## Crystals that contain carbon: Poisson's ratio, volume per atom and Young's modulus

Here, 13 crystals that contain carbon are listed with their Poisson's ratio, volume per atom and Young's modulus. Each value was computed with PET-OMAD-S in UPET. Not every crystal here has been made. Some exist only on paper. The calculations do not tell us which ones can be made.

| crystal | structure | Poisson's ratio | volume per atom (Å³) | Young's modulus (GPa) |
|---|---|---|---|---|
| SnC7 | P-43m | 0.2180 | 7.95 | 464 |
| HfTiMo2C4 | C2/m | 0.2362 | 10.57 | 432 |
| Ti2VCN2 | I4mm | 0.2445 | 9.18 | 414 |
| SiC | P6_3mc | 0.1761 | 10.35 | 414 |
| Hf3CN2 | P2/m | 0.2269 | 11.65 | 412 |
| HfTaNb2C4 | I-4m2 | 0.2645 | 11.26 | 385 |
| GeC | rock salt | 0.1832 | 10.21 | 336 |
| Nb3C2 | P4/mbm | 0.2883 | 11.81 | 336 |
| NbAl2C3 | Immm | 0.2751 | 10.14 | 295 |
| Si5Sn2C | Cmm2 | 0.2849 | 20.19 | 113 |
| Si2Ge3C | Cm | 0.2614 | 18.85 | 112 |
| Al4TeSeC2 | R3m | 0.2836 | 17.79 | 94 |
| KC | I4_1/acd | 0.3211 | 25.52 | 21 |

Most crystals with a larger volume per atom show a lower Young's modulus. This does not have to hold for every pair. The trend does not hold for Hf3CN2 and NbAl2C3. Hf3CN2 has a volume per atom of 11.65 Å³, while NbAl2C3 has 10.14 Å³. However, Hf3CN2 has a Young's modulus of 412 GPa, which is higher than the 295 GPa of NbAl2C3. HfTiMo2C4 and GeC are another exception. HfTiMo2C4 has the larger volume per atom, with 10.57 Å³ against 10.21 Å³. Still, its Young's modulus of 432 GPa is higher than the 336 GPa of GeC. KC has a volume per atom of 25.52 Å³. This is the largest volume per atom in the table. SnC7 has the smallest volume per atom, at 7.95 Å³.